## Crystals that contain indium compared by Poisson's ratio, elastic constant C33, density and Young's modulus

The table lists Poisson's ratio, elastic constant C33, density and Young's modulus for 17 crystals that contain indium, calculated at the SevenNet-l3i5 level with SevenNet.

```
crystal    structure  Poisson's ratio  C33 (GPa)  density (g/cm³)  Young's modulus (GPa)
InCoAu2         P3m1             0.46     191.36            13.70                     34
In2Ni         I4/mcm             0.37     115.04             8.54                     62
In2CO          P-6m2             0.33     183.68             6.79                    116
Ba2NbInO6     P4/mmm             0.26     194.61             6.39                    185
GaInN2         P-4m2             0.31     199.76             6.38                    172
YScInN3         P3m1             0.29     300.36             6.12                    228
YGa2InO6          R3             0.34     240.52             6.09                    162
YScInN3         I4mm             0.25     236.85             6.08                    228
Sc3In2N5      I4/mmm             0.26     327.14             5.95                    273
ScIn3N4         P3m1             0.33     176.92             5.90                    123
AlGa4InN6       P3m1             0.28     317.20             5.71                    215
AlInCu2O4      P-3m1             0.35     448.33             5.69                    130
AlInSe3          R32             0.37      96.14             5.27                     50
Al4InN5         R-3m             0.29     578.74             5.22                    333
In3AsP2         P3m1             0.27     103.16             4.85                     74
LiInS2      I4_1/amd             0.24      63.54             3.99                     74
AlGa4InP6       P3m1             0.27     147.04             3.86                     94
```

Extremes of elastic constant C33: Al4InN5 at 578.74 GPa and LiInS2 at 63.54 GPa. Where the elastic constant C33 is higher, the Young's modulus is usually higher too. One departure: AlInCu2O4 exceeds YScInN3 (I4mm) in elastic constant C33 (448.33 GPa against 236.85 GPa), while its Young's modulus of 130 GPa is lower than the 228 GPa of YScInN3 (I4mm). InCoAu2 and Ba2NbInO6 match closely in elastic constant C33, at 191.36 GPa and 194.61 GPa, yet their Young's moduli are 34 GPa and 185 GPa. Such calculations do not show whether all of these crystals can be made, and some exist only on paper.